### Exercise: comparing formation energy and maximum zone-centre phonon frequency without LO shift across crystals that contain zirconium

Using LDA as implemented in CP2K 2026.2, the formation energy and maximum zone-centre phonon frequency without LO shift were calculated for 18 crystals that contain zirconium. The results are shown below. Unlike the other columns, the mean atomic mass comes straight from the formula and not from the calculations.

\begin{tabular}{lrrrr}
\hline
crystal & structure & formation energy (eV/atom) & mean atomic mass (u) & max. phonon at Γ, no LO shift (cm⁻¹) \\
\hline
ZrTe & NiAs type & -0.946 & 109.41 & 200.7 \\
ZrSnSe4 & P2/m & -0.791 & 87.64 & 247.8 \\
ZrTiCo2Bi2 & P-4m2 & -0.390 & 112.49 & 253.7 \\
ZrSe2 & CdI2 type & -1.393 & 83.06 & 255.6 \\
ZrCd2 & cubic Laves & -0.055 & 105.35 & 261.2 \\
ZrNi3 & Cu3Au type & -0.467 & 66.83 & 261.2 \\
ZrTiCo2Sb2 & P-4m2 & -0.725 & 83.41 & 270.1 \\
ZrTiCo2As2 & P-4m2 & -0.932 & 67.80 & 304.8 \\
ZrSnSe2S2 & Pm & -0.926 & 72.00 & 330.3 \\
ZrPCl & P3m1 & -1.285 & 52.55 & 366.0 \\
ZrMoS4 & Pmmn & -1.240 & 52.57 & 396.8 \\
ZrTiCo2P2 & P-4m2 & -1.086 & 53.15 & 401.6 \\
ZrCo2Si2 & I4/mmm & -0.857 & 53.05 & 520.9 \\
ZrO2 & I4\_1/amd & -3.747 & 41.07 & 640.6 \\
ZrGeO4 & I-4m2 & -2.743 & 37.98 & 747.0 \\
ZrSi2Ge2C & Imm2 & 0.133 & 50.78 & 747.4 \\
Zr3N4 & I-43d & -1.719 & 47.10 & 781.0 \\
ZrAlB4 & Pmmm & -0.506 & 26.91 & 959.1 \\
\hline
\end{tabular}

Here the mean atomic mass and the maximum zone-centre phonon frequency without LO shift tend to move in opposite directions. Not every pair follows this. Although ZrSnSe2S2 has a higher mean atomic mass than ZrNi3 (72.00 u against 66.83 u), its maximum zone-centre phonon frequency without LO shift is higher (330.3 cm⁻¹ against 261.2 cm⁻¹).